# Density of states near the Fermi level and volume per atom of crystals of space group P3m1

Below are the density of states near the Fermi level and volume per atom of 11 crystals of space group P3m1. All values were calculated with PBE, using GPAW.

```
crystal,DOS within 0.2 eV of the Fermi level (states/eV per atom),volume per atom (Å³)
NiPd,1.62,13.345
HfTaC,0.95,15.095
Co2Pd2Te2SeS,0.79,17.833
AlNiPt,0.66,13.765
PdPtAsI,0.63,21.779
TaWMoAs3,0.54,16.815
Pd2Pt2Te2SeS,0.51,20.175
Mn2BeSeS2,0.30,20.457
MoSi2C3,0.25,11.256
Al3PN2,0.11,13.547
AlIn2Sb2As,0.05,31.796
```

The density of states near the Fermi level ranges from 0.05 states/eV per atom for AlIn2Sb2As to 1.62 states/eV per atom for NiPd. No clear connection between the volume per atom and the density of states near the Fermi level can be seen here. It should be kept in mind that these calculations do not decide whether all of the crystals can be made, and that some exist only on paper.